## Minimum direct gaps of crystals of space group C2

Below are minimum direct gaps of 10 crystals of space group C2. None of the values is measured. They were computed in CP2K 2026.2 with PBEsol. All crystal structures come from an earlier relaxation with PBE. The formula determines the mean atomic mass. No calculation was involved.

| crystal | mean atomic mass (u) | minimum direct gap (eV) |
|---|---|---|
| TiSiO4 | 23.3 | 3.5 |
| ScInSi2O7 | 29.8 | 3.3 |
| YSc3Al2N6 | 30.1 | 1.3 |
| ZrSiO4 | 30.6 | 4.7 |
| LaNb2AlO8 | 40.0 | 2.5 |
| LaScNb2O8 | 41.5 | 3.4 |
| HfSiO4 | 45.1 | 4.9 |
| PdPtF8 | 45.3 | 0.7 |
| LaLuNb2O8 | 52.3 | 3.7 |
| MgHfTa2O8 | 57.7 | 3.9 |

The largest minimum direct gap belongs to HfSiO4, at 4.9 eV. The smallest belongs to PdPtF8, at 0.7 eV. There is no clear pattern between the mean atomic mass and the minimum direct gap in this data. Take TiSiO4 3.5 eV, ZrSiO4 4.7 eV, HfSiO4 4.9 eV. Only one element differs, each a row further down the same group. The minimum direct gap grows at every step. Compare ScInSi2O7 and YSc3Al2N6. Their mean atomic masses are 29.8 u and 30.1 u, nearly equal. Their minimum direct gaps are 3.3 eV and 1.3 eV, clearly apart.